For 10 crystals that contain selenium, band gaps were calculated with PBEsol+D3(BJ) in SIESTA 5.4.2 and are tabulated below. Relaxation of the structures was done earlier with PBE+D3(BJ). The column of mean atomic mass needs no calculation, since the formula fixes it.

```
crystal	band gap (eV)	mean atomic mass (u)
In4Te2SeS (P3m1)	0.2	103
Ga2Tl2TeSe3 (P3m1)	0.0	114
Sn2Se3S (Pm)	0.5	84
BiSbTe2Se (P2_1/m)	0.2	133
Sn2SeS3 (P3m1)	0.8	69
In8Te2Se5S (Pm)	0.2	100
Ga3In3TeSe5 (Cm)	0.4	90
Sn4SeS7 (Cm)	1.0	65
GaSe (P-6m2)	0.7	74
In8TeSe6S (R3m)	0.3	97
```

Of all entries, Sn4SeS7 has the largest band gap, at 1.0 eV, and Ga2Tl2TeSe3 the smallest, at 0.0 eV. Broadly, a crystal with a larger band gap has a lower mean atomic mass.

This does not hold for BiSbTe2Se and Ga2Tl2TeSe3. Although BiSbTe2Se has the larger band gap (0.2 eV against 0.0 eV), its mean atomic mass of 133 u is higher than the 114 u of Ga2Tl2TeSe3. Mean band gap: 0.2 eV for the 6 crystals that contain tellurium, 0.8 eV for the others.